For 8 crystals that contain gallium, effective hole mass and volume per atom were computed at the PBE level using VASP 6.6.1 and are summarized in the table. The mean atomic mass is not a calculated quantity. It follows directly from the chemical formula.

| crystal | hole mass (mₑ) | volume per atom (Å³) | mean atomic mass (u) |
|---|---|---|---|
| Al2Ga3Sb2As3 (Imm2) | 0.258 | 26.078 | 73.1 |
| AlGa2As3 (Imm2) | 0.107 | 23.680 | 65.2 |
| Ga2AsP (P-4m2) | 0.120 | 22.234 | 61.3 |
| Ga5In2P7 (R3m) | 0.213 | 22.410 | 56.8 |
| AlGaInP3 (Cc) | 0.238 | 22.537 | 50.7 |
| YSc2GaN4 (I-4m2) | 0.289 | 12.127 | 38.1 |
| Sc2GaInO6 (R3) | 1.814 | 11.839 | 37.0 |
| ScAl2GaS6 (R3) | 0.827 | 18.827 | 36.1 |

Sc2GaInO6 has the largest effective hole mass in the table (1.814 mₑ), and AlGa2As3 has the smallest effective hole mass (0.107 mₑ). The data show a general trend of mean atomic mass falling with increasing effective hole mass. For Al2Ga3Sb2As3 and Ga2AsP the trend does not hold: Al2Ga3Sb2As3 has the larger effective hole mass (0.258 mₑ, 0.120 mₑ for Ga2AsP), and its mean atomic mass of 73.1 u is higher than the 61.3 u of Ga2AsP. Crystals that contain scandium (3 in total) show a mean effective hole mass of 0.977 mₑ, compared with 0.187 mₑ for the others.

Volumes from PBE are usually slightly overestimated, so the densities are slightly underestimated.